**Minimum direct gap and electron affinity calculated for films with (001) faces that contain oxygen**

The table below gives the minimum direct gap and electron affinity of 8 films with (001) faces that contain oxygen. All values were obtained from HSE03 calculations carried out in VASP 6.6.1. All calculations were carried out on structures relaxed beforehand with PBEsol.

```
crystal        crystal structure                     film  minimum direct gap (eV)  electron affinity (eV)
SrO(001)                       –  13 Å, Sr at the surface                     3.27                    1.13
MgO(001)               rock salt                    8.4 Å                     4.69                    1.50
HfO2(001)                 rutile                    4.8 Å                     3.64                    2.01
ZrHfO4(001)               P2_1/c                    5.4 Å                     4.81                    2.83
TiO2(001)               I4_1/amd                   21.5 Å                     2.93                    4.38
SnSiO4(001)              P-42_1m                   11.9 Å                     1.41                    4.83
Sr3Cd2O5(001)                  –  13 Å, Cd at the surface                     2.00                    4.84
SnO2(001)                   Pa-3                   10.2 Å                     1.73                    6.51
```

- Of the crystals considered, ZrHfO4(001) has the largest minimum direct gap, at 4.81 eV, whereas SnSiO4(001), at 1.41 eV, has the smallest.
- Broadly speaking, the electron affinity and the minimum direct gap move in opposite directions: where the former is larger, the latter is usually smaller.
- ZrHfO4(001) and SrO(001) depart from this pattern: with 2.83 eV against 1.13 eV, ZrHfO4(001) has the larger electron affinity, yet its minimum direct gap of 4.81 eV is larger than the 3.27 eV found for SrO(001).